For 14 crystals of space group P3m1 that contain selenium I computed the formation energy, density and lattice parameter a with rev-vdW-DF2 in VASP. The table gives the results. Unlike the other columns, the mean atomic mass follows directly from the formula.

```
crystal,formation energy (eV/atom),mean atomic mass (u),density (g/cm³),a (Å)
InGe2BiSe5,-0.318,95.99,6.3,4.0001
ScGe2BiSe5,-0.643,88.23,5.8,3.9050
GaIn7WSe7,-0.173,100.63,6.1,3.8371
Hf4Te4SeS3,-1.208,116.63,7.3,3.7835
GeSn3Se5S3,-0.323,76.65,5.3,3.7421
ZrTaSnSe6,-0.795,96.08,6.5,3.7007
ZrHf3Se4S4,-1.533,89.23,6.2,3.6816
TiWTe3Se,-0.440,115.58,7.7,3.5666
HfTaNbSe6,-0.968,102.91,7.6,3.5575
W2Sn2Se7S,-0.249,99.16,7.3,3.5011
Ta2NbReSe8,-0.654,106.07,8.1,3.4326
NbW3Te3Se5,-0.415,118.51,8.7,3.4172
WMoTeSe3,-0.490,107.38,8.2,3.3583
Mo4TeSe5S2,-0.692,80.86,6.6,3.2947
```

InGe2BiSe5 has the largest lattice parameter a in the table (4.0001 Å), and Mo4TeSe5S2 has the smallest lattice parameter a (3.2947 Å). In general, where the lattice parameter a is larger, the density tends to be lower. An exception to this tendency: InGe2BiSe5 has a lattice parameter a of 4.0001 Å, above the 3.7421 Å of GeSn3Se5S3, but its density (6.3 g/cm³) is higher than that of GeSn3Se5S3 (5.3 g/cm³). TiWTe3Se likewise does not follow the tendency when compared with Mo4TeSe5S2. Its lattice parameter a is larger (3.5666 Å versus 3.2947 Å), but its density is higher (7.7 g/cm³ versus 6.6 g/cm³). Calculations of this kind leave open whether all of these crystals can be made. Some have only been proposed on paper.